## Maximum zone-centre phonon frequency without LO shift, linear thermal expansion coefficient at 300 K, elastic constant C13 and elastic constant C11 of crystals of space group R3m

Here are 6 crystals of space group R3m. We calculated their maximum zone-centre phonon frequency without LO shift, linear thermal expansion coefficient at 300 K, elastic constant C13 and elastic constant C11 with r2SCAN, using VASP.

```
crystal  max. phonon at Γ, no LO shift (cm⁻¹)  linear thermal expansion at 300 K (×10⁻⁶/K)  C13 (GPa)  C11 (GPa)
MgTe                                   271.86                                         5.92      25.27       57.7
MgSe                                   317.71                                         6.06      34.03       76.6
In2SbAs                                204.21                                         6.24      27.25       85.9
MgS                                    380.18                                         5.57      41.96       92.7
Al2SbAs                                364.40                                         4.99      32.38      118.9
B2SbAs                                 676.16                                         4.83      36.17      266.6
```

Now compare the maximum zone-centre phonon frequency without LO shift with the linear thermal expansion coefficient at 300 K. A higher maximum zone-centre phonon frequency without LO shift mostly comes with a smaller linear thermal expansion coefficient at 300 K. Here's an exception. The maximum zone-centre phonon frequency without LO shift of MgSe, 317.71 cm⁻¹, is higher than the 271.86 cm⁻¹ of MgTe. Even so, the linear thermal expansion coefficient at 300 K of MgSe is larger: 6.06 ×10⁻⁶/K, where MgTe has 5.92 ×10⁻⁶/K.